# Table of minimum direct gaps for crystals that contain boron

Listed below are 9 crystals that contain boron with their minimum direct gaps, as calculated with G0W0@PBE in VASP. The crystal structures had been relaxed beforehand with r2SCAN. The mean atomic mass came from the formula alone and needed no calculation.

```
crystal            minimum direct gap (eV)  mean atomic mass (u)
BSb (zinc blende)                    3.213                    66
SrSnB2O6 (R-3)                       6.790                    32
K2GaBO4 (F-43m)                      5.737                    28
GaBN2 (P3m1)                         4.782                    27
FeB2 (Pnma)                          0.758                    26
AlGaB2N4 (Cm)                        5.528                    22
B3AsO6 (C2)                          7.363                    20
AlB2PN2 (P3m1)                       2.442                    18
BPO4 (I-4)                          10.849                    18
```

In these data, the minimum direct gap did not follow the mean atomic mass in any recognisable way. Of the crystals listed, BPO4 had the largest minimum direct gap, 10.849 eV, and FeB2 had the smallest minimum direct gap, 0.758 eV.